Calculated gap between filled and empty levels, maximum shift of a host atom and defect formation energy for point defects in crystals that contain sulfur

Below are calculated values of the gap between filled and empty levels, maximum shift of a host atom and defect formation energy for 17 point defects in crystals that contain sulfur, obtained with PBE+D3(BJ) in VASP.

<table>
<tr><th>crystal</th><th>crystal structure</th><th>defect</th><th>gap between filled and empty levels (eV)</th><th>max. shift of a host atom (Å)</th><th>defect formation energy (eV)</th></tr>
<tr><td>ZrSnS4</td><td>P-3m1</td><td>Zr interstitial, cell of 25 atoms</td><td>0.00</td><td>0.37</td><td>-2.4</td></tr>
<tr><td>ZrHfSe3S</td><td>P3m1</td><td>Hf interstitial, +0.75% biaxial strain in the (0001) plane, cell of 25 atoms</td><td>0.00</td><td>2.68</td><td>-1.7</td></tr>
<tr><td>WMoTeS3</td><td>Imm2</td><td>S-on-Te antisite, cell of 24 atoms</td><td>0.54</td><td>0.06</td><td>-1.4</td></tr>
<tr><td>ZrHfS4</td><td>P-3m1</td><td>O interstitial, cell of 37 atoms</td><td>0.53</td><td>0.91</td><td>-0.9</td></tr>
<tr><td>HfSeS</td><td>P3m1</td><td>Cu interstitial, cell of 37 atoms</td><td>0.00</td><td>0.03</td><td>0.4</td></tr>
<tr><td>HfTiS4</td><td>P-3m1</td><td>Ti-on-Hf antisite, cell of 24 atoms</td><td>0.08</td><td>0.08</td><td>0.8</td></tr>
<tr><td>Sn2Se3S</td><td>P3m1</td><td>Se vacancy (site 2 of 3), cell of 23 atoms</td><td>0.10</td><td>0.60</td><td>1.3</td></tr>
<tr><td>Sn4Se3S5</td><td>P3m1</td><td>Se-on-Sn antisite (site 2 of 4), cell of 36 atoms</td><td>0.60</td><td>0.07</td><td>1.7</td></tr>
<tr><td>W3MoS8</td><td>P-6m2</td><td>Cu interstitial, cell of 49 atoms</td><td>0.00</td><td>0.24</td><td>1.8</td></tr>
<tr><td>ZrSn2S6</td><td>C2/m</td><td>S vacancy (next to 2 Sn and 1 Zr), cell of 26 atoms</td><td>0.31</td><td>0.60</td><td>1.9</td></tr>
<tr><td>GaIn3Se2S2</td><td>R3m</td><td>S vacancy (site 2 of 2), cell of 31 atoms</td><td>0.47</td><td>0.23</td><td>2.5</td></tr>
<tr><td>WMoS4</td><td>P-6m2</td><td>W interstitial, cell of 25 atoms</td><td>0.00</td><td>3.02</td><td>2.7</td></tr>
<tr><td>Mo2SeS3</td><td>P3m1</td><td>S vacancy (site 3 of 3), cell of 23 atoms</td><td>0.05</td><td>0.04</td><td>3.4</td></tr>
<tr><td>Zr2Hf2SnS10</td><td>P-3m1</td><td>Sn-on-Zr antisite, cell of 45 atoms</td><td>0.33</td><td>0.03</td><td>4.0</td></tr>
<tr><td>Al2SeS</td><td>P-6m2</td><td>S vacancy, +1.5% biaxial strain in the (0001) plane, cell of 31 atoms</td><td>0.67</td><td>0.15</td><td>4.0</td></tr>
<tr><td>W4Se3S5</td><td>Cm</td><td>W vacancy (site 1 of 4), cell of 23 atoms</td><td>0.09</td><td>0.40</td><td>5.2</td></tr>
<tr><td>WMo3Se4S4</td><td>P3m1</td><td>Mo vacancy (site 3 of 3), cell of 35 atoms</td><td>0.00</td><td>0.19</td><td>5.8</td></tr>
</table>

Across this set, knowing the maximum shift of a host atom of a crystal says little about its gap between filled and empty levels.

The defects are neutral, and their energies are for atoms exchanged with the pure elements.